The 13 films that contain silicon in this table are compared by work function, mean nearest-neighbour distance and density of states near the Fermi level. The calculations used PBEsol and were run in the unnamed code.

| crystal | crystal structure | film | work function (eV) | mean nearest-neighbour distance (Å) | DOS within 0.2 eV of the Fermi level (states/eV per atom) |
|---|---|---|---|---|---|
| TiSi2(001) | Fddd | 6.4 Å | 3.85 | 2.5290 | 0.9 |
| MgAl3Si2(010) | – | 7 Å, Si at the surface | 3.92 | 2.5902 | 0.4 |
| HfPtSi2(010) | Pmn2_1 | 11.4 Å | 3.93 | 2.4946 | 0.4 |
| Nb2VSi6(001) | C222 | 19.5 Å | 3.94 | 2.5182 | 0.6 |
| Hf2Ti2Si6GeSn(100) | – | 9 Å, Sn at the surface | 4.11 | 2.5655 | 0.5 |
| TaW2Si6(100) | C2/m | 7.9 Å | 4.34 | 2.5491 | 0.6 |
| SiSn2Pb(010) | P2_1/m | 8.9 Å | 4.51 | 2.6745 | 0.4 |
| PdSi(001) | Pnma | 15.2 Å | 4.68 | 2.4209 | 0.4 |
| Fe6SiSn(0001) | – | 8 Å, Si at the surface | 4.68 | 2.4621 | 0.8 |
| HfTiSi4(001) | C2/m | 19.2 Å | 4.73 | 2.4976 | 0.3 |
| PtIrSi2(001) | P2_1/m | 18.1 Å | 4.78 | 2.3960 | 0.2 |
| Ni2PtIrSi4(010) | – | 12 Å, Ir at the surface | 4.87 | 2.2970 | 0.4 |
| Ni2RuSi6(001) | Immm | 5.8 Å | 4.97 | 2.3007 | 0.5 |

Crystals with a larger work function tend to have a smaller mean nearest-neighbour distance. Compare SiSn2Pb(010) (work function 4.51 eV, mean nearest-neighbour distance 2.6745 Å) with TiSi2(001) (work function 3.85 eV, mean nearest-neighbour distance 2.5290 Å). The work function is larger for SiSn2Pb(010), but the mean nearest-neighbour distance is larger, contrary to the tendency.